Below you will find change in volume per atom and distance to the site's neighbours of 16 point defects in crystals that contain tin. The numbers come from PET-MAD-S 1.6+D3(BJ) calculations run in UPET.

| crystal | crystal structure | defect | change in volume (%) | mean distance to neighbours (Å) |
|---|---|---|---|---|
| BaSnF4 | P4/nmm | Pb-doped, cell of 24 atoms | 0.9 | 2.321 |
| PtSnS4 | P2/m | Cl-doped, cell of 24 atoms | 1.1 | 2.692 |
| SnS2 | P6_3mc | 5.56% Se | -0.3 | 2.554 |
| Si4Ge5Sn | I-4 | 8.33% B | -2.8 | 2.131 |
| Sn3Se4S2 | P3m1 | Bi-doped, cell of 36 atoms | 0.6 | 2.783 |
| PtSnSe2S2 | Pm | Sb-doped, cell of 24 atoms | 0.0 | 2.713 |
| Sn2SeS3 | P3m1 | 8.33% I | 4.7 | 3.015 |
| Zr2Sn2Se5S3 | Cm | As-doped, cell of 24 atoms | 0.2 | 2.682 |
| Si4SnC5 | P3m1 | P-doped, cell of 40 atoms | 2.6 | 2.160 |
| SnSe2 | CdI2 type | Br-doped, cell of 27 atoms | 1.1 | 2.917 |
| Sn3SeS5 | Cm | 10% As | 0.4 | 2.677 |
| ZrSnS4 | P2/m | Se-doped, cell of 24 atoms | 0.8 | 2.702 |
| SnO2 | rutile | 6.25% F, +3% biaxial strain in the (001) plane | 0.7 | 2.236 |
| SnSiO4 | Cmmm | 25% F, +1% biaxial strain in the (001) plane | 8.1 | 1.950 |
| ThPtSn | half-Heusler | Zr-doped, cell of 24 atoms | -2.1 | 2.776 |
| Si3Ge6SnPb2 | P31m | In-doped, cell of 36 atoms | -0.8 | 2.570 |

- Of all the crystals listed, Sn2SeS3 with 8.33% I has the largest distance to the site's neighbours (3.015 Å) and SnSiO4 with 25% F the smallest (1.950 Å).
- Knowing the change in volume per atom of a crystal here tells you little about its distance to the site's neighbours.
- If we split the table, the 4 crystals that contain silicon come to 2.203 Å on average for distance to the site's neighbours, and the remaining ones to 2.672 Å.